Properties of crystals of space group Pmn2_1 that contain sulfur: maximum zone-centre phonon frequency without LO shift and mean nearest-neighbour distance

Using the unnamed code, the maximum zone-centre phonon frequency without LO shift and mean nearest-neighbour distance of 15 crystals of space group Pmn2_1 that contain sulfur were calculated with PBEsol. The results are tabulated below.

```
crystal    max. phonon at Γ, no LO shift (cm⁻¹)  mean nearest-neighbour distance (Å)
Cd2SeS                                    282.5                                 2.55
TiZnCu2S4                                 429.2                                 2.27
GaInS2                                    356.8                                 2.38
Cu3PS4                                    491.0                                 2.15
CdZnS2                                    322.3                                 2.37
ZnAg2SiS4                                 519.4                                 2.24
ZnAu2SiS4                                 513.6                                 2.22
CdCu2SiS4                                 511.6                                 2.22
ZnCu2SiS4                                 510.3                                 2.19
Li2CdSnS4                                 397.2                                 2.41
ZnAg2SnS4                                 344.0                                 2.37
Li2ZnSiS4                                 536.2                                 2.21
Mg2SeS                                    339.3                                 2.48
Zn2SeS                                    319.9                                 2.35
PbSO4                                    1094.8                                 1.65
```

The maximum zone-centre phonon frequency without LO shift is highest for PbSO4 and lowest for Cd2SeS, with values of 1094.8 cm⁻¹ and 282.5 cm⁻¹ respectively. Where the maximum zone-centre phonon frequency without LO shift is higher, the mean nearest-neighbour distance is usually smaller. One exception is given by ZnAg2SiS4 and Cu3PS4, with values of maximum zone-centre phonon frequency without LO shift of 519.4 cm⁻¹ and 491.0 cm⁻¹ and values of mean nearest-neighbour distance of 2.24 Å and 2.15 Å. Here the crystal with the higher maximum zone-centre phonon frequency without LO shift, ZnAg2SiS4, has the larger mean nearest-neighbour distance. No monotonic trend in maximum zone-centre phonon frequency without LO shift is found down the group in the series ZnCu2SiS4 510.3 cm⁻¹, ZnAg2SiS4 519.4 cm⁻¹, ZnAu2SiS4 513.6 cm⁻¹, in which only one element is varied. Averaged over the 3 crystals that contain selenium, the maximum zone-centre phonon frequency without LO shift is 313.9 cm⁻¹. The remaining crystals average 502.2 cm⁻¹.